# Crystals that contain cobalt: maximum atomic spin moments

For 6 crystals that contain cobalt, the table reports the maximum atomic spin moments, computed at the LDA+U level in GPAW 26.7.0. Before the present calculations, each structure was relaxed with r2SCAN. Unlike the other columns, the mean atomic mass is obtained from the formula alone.

| crystal | max. spin moment of an atom (μB) | mean atomic mass (u) |
|---|---|---|
| BaCoO3 (P6_3/mmc) | 0.80 | 48.85 |
| Ba2MnCoO6 (P-3m1) | 2.93 | 48.45 |
| KCoF3 (P4/mmm) | 2.69 | 31.01 |
| CdCoC2O6 (R-3) | 2.64 | 29.14 |
| MgCoO2 (R-3m) | 2.62 | 28.81 |
| CoCO3 (R-3c) | 2.64 | 23.79 |

Of the crystals listed, Ba2MnCoO6 has the largest maximum atomic spin moment (2.93 μB) and BaCoO3 the smallest (0.80 μB). No systematic connection between the maximum atomic spin moment and the mean atomic mass is apparent in these data.